Calculated distance to the site's neighbours, change in volume per atom, substitution energy and density of states near the Fermi level for point defects in crystals that contain yttrium

This brief covers 7 point defects in crystals that contain yttrium. For each, it gives distance to the site's neighbours, change in volume per atom, substitution energy and density of states near the Fermi level. The values come from PBE calculations run in VASP.

| crystal | crystal structure | defect | mean distance to neighbours (Å) | change in volume (%) | substitution energy (eV) | DOS within 0.4 eV of the Fermi level (states/eV per atom) |
|---|---|---|---|---|---|---|
| YAl2 | cubic Laves | Pb-doped, cell of 24 atoms | 2.9374 | 2.275 | 0.854 | 0.465 |
| La3Y | P6_3/mmc | Sr-doped, cell of 24 atoms | 3.8411 | 1.770 | 0.412 | 1.769 |
| YSb | rock salt | La-doped, cell of 32 atoms | 3.1737 | 1.103 | -0.100 | 0.158 |
| YC2 | Immm | Ca-doped, +1% biaxial strain in the (100) plane, cell of 24 atoms | 2.6871 | 0.720 | 0.734 | 0.258 |
| YCuAs2 | P4/nmm | Ga-doped, cell of 32 atoms | 2.4773 | 0.310 | 1.271 | 0.281 |
| YSe | rock salt | P-doped, cell of 32 atoms | 2.7434 | -0.187 | -0.304 | 0.507 |
| YNi2 | cubic Laves | Co-doped, cell of 24 atoms | 2.5273 | -0.250 | 0.462 | 0.768 |

At the top of the change in volume per atom range is Pb-doped YAl2, with 2.275 %. At the bottom is Co-doped YNi2, with -0.250 %. The distance to the site's neighbours and the change in volume per atom tend to rise together. Crystals with a larger distance to the site's neighbours mostly have a larger change in volume per atom. Sr-doped La3Y and Pb-doped YAl2 form an exception. Sr-doped La3Y has a larger distance to the site's neighbours (3.8411 Å against 2.9374 Å). Its change in volume per atom is smaller all the same (1.770 % against 2.275 %). Each defect is neutral. Its energy counts atoms as exchanged with the pure elements.